We calculated the electron affinity and band gap of 9 films with (0001) faces with LDA. The calculations used CP2K. The table gives the results. Before these calculations, all structures had been relaxed with PBE.

```
crystal,crystal structure,film,electron affinity (eV),band gap (eV)
Ge3N4(0001),P6_3/m,4.7 Å,6.1,0.3
Si15P2N18(0001),–,"7 Å, P at the surface",4.7,1.4
Ti3Se4(0001),P6_3/m,5.3 Å,4.5,0.2
Si3N4(0001),–,"7 Å, N at the surface",4.4,1.8
Si15As2N18(0001),–,"7 Å, As at the surface",4.3,1.2
ScInO3(0001),R-3,14.5 Å,3.8,2.7
La2O3(0001),P-3m1,6.2 Å,2.2,3.7
Al2O3(0001),R-3c,8.7 Å,2.1,4.7
Y2O3(0001),R-3c,15.2 Å,1.3,2.5
```

The largest band gap in the table belongs to Al2O3(0001) (4.7 eV). The smallest band gap belongs to Ti3Se4(0001) (0.2 eV). A trend links the two properties. When the electron affinity is larger, the band gap is usually smaller. An exception is La2O3(0001). Its electron affinity of 2.2 eV is larger than the 1.3 eV of Y2O3(0001). Its band gap of 3.7 eV is larger than the 2.5 eV of Y2O3(0001).